Here we look at 14 crystals of three elements. Their minimum direct gap and Young's modulus, given in the table, come from calculations with PBE carried out in VASP 6.6.1.

```
crystal                     minimum direct gap (eV)  Young's modulus (GPa)
KTlBr2 (P-3m1)                                 3.24                  16.87
Rb3BrCl2 (P-3m1)                               4.55                  18.94
CsPbCl3 (cubic perovskite)                     2.18                  24.65
AlInAs2 (P3m1)                                 0.37                  78.10
Al2SbP (Cm)                                    0.93                  91.58
Al2GaAs3 (P3m1)                                0.94                  99.90
Al4SbP3 (Amm2)                                 0.53                 102.65
Mg3N2O8 (P2_1/c)                               5.14                 104.83
Ca2FeH6 (Fm-3m)                                1.43                 106.39
YNiSb (half-Heusler)                           1.19                 138.11
ZrGeO4 (P4/nbm)                                3.53                 198.54
MgBe3O4 (P3m1)                                 4.64                 208.42
ZrGeO4 (Cmmm)                                  1.30                 262.04
Al5GaN6 (P31m)                                 3.62                 293.90
```

The minimum direct gap is largest for Mg3N2O8, at 5.14 eV, and smallest for AlInAs2, at 0.37 eV. In this set of crystals, knowing the minimum direct gap tells us little about the Young's modulus. A similar minimum direct gap does not guarantee a similar Young's modulus. For Rb3BrCl2 and MgBe3O4 the minimum direct gap is 4.55 eV and 4.64 eV, but the Young's modulus is 18.94 GPa and 208.42 GPa.